**Table of change in volume per atom and substitution energy for tantalum-doped crystals**

PET-MAD-S 1.6 calculations in UPET 0.3.1 give the change in volume per atom and substitution energy of the 8 tantalum-doped crystals listed here.

\begin{tabular}{lrrrr}
\hline
crystal & crystal structure & defect & change in volume (\%) & substitution energy (eV) \\
\hline
ZrC & rock salt & Ta-doped, cell of 32 atoms & -1.263 & 0.36 \\
Hf4Co7Ge6 & Im-3m & Ta-doped, cell of 34 atoms & -0.704 & 1.27 \\
NbAs & WC type & Ta-doped, cell of 36 atoms & -0.019 & 0.33 \\
TiAl & P4/mmm & Ta-doped, cell of 32 atoms & 0.195 & 0.39 \\
Na2TiCuS4 & P-6m2 & Ta-doped, cell of 32 atoms & 0.473 & 0.43 \\
ReO3 & P6\_322 & Ta-doped, +1.5\% biaxial strain in the (0001) plane, cell of 24 atoms & 0.960 & -4.07 \\
Re3MoO12 & Pmmm & Ta-doped, cell of 32 atoms & 1.733 & -3.76 \\
OsO2 & P4\_2/mnm & Ta-doped, cell of 24 atoms & 1.918 & -5.13 \\
\hline
\end{tabular}

A larger change in volume per atom tends to go with a lower substitution energy. One exception is Ta-doped Na2TiCuS4. Its change in volume per atom is larger than that of Ta-doped ZrC, 0.473 % against −1.263 %, but its substitution energy is higher, 0.43 eV against 0.36 eV. For the 3 crystals that contain oxygen, the mean change in volume per atom is 1.537 %. For the rest it is −0.264 %. Each defect is neutral, and its energy counts atoms as exchanged with the pure elements.